### A comparison of density, shear modulus and bulk modulus across crystals that contain oxygen

This table summarizes calculated values of density, shear modulus and bulk modulus for 15 crystals that contain oxygen. Each value comes from PBEsol, as implemented in the unnamed plane-wave code.

```
crystal,structure,density (g/cm³),shear modulus (GPa),bulk modulus (GPa)
NaH3SO5,Cc,2.128,13,25
MgSc3O,Pm-3m,3.319,66,91
Al2SiO5,C2/c,3.959,145,240
LiPTeO6,Imma,4.162,110,148
LaScO3,P-6m2,4.216,37,116
Na2GaCoO4,C2/m,5.066,87,137
ScGa3O6,R-3,5.432,84,172
YGaO3,P6_3cm,5.624,76,169
Sr2TiGeO6,Fm-3m,5.726,120,187
Sr2TiRuO6,Fm-3m,5.902,101,190
Zn2CdO3,P6_3mc,6.159,29,125
SiGeSn2O8,Imm2,6.196,98,208
Sr3Cu2PbO6,P-1,6.688,52,107
Ta3VO10,P1,7.763,68,126
LuNbO4,P2/c,7.893,68,164
```

- In most cases, a crystal with a higher bulk modulus than another also has a higher shear modulus.
- Among the departures from this tendency is ScGa3O6. Its bulk modulus of 172 GPa exceeds the 148 GPa of LiPTeO6, whereas its shear modulus (84 GPa) is lower than the 110 GPa found for LiPTeO6.
- A second exception concerns Zn2CdO3 and MgSc3O. Although Zn2CdO3 has the higher bulk modulus (125 GPa against 91 GPa), its shear modulus is lower than that of MgSc3O (29 GPa against 66 GPa).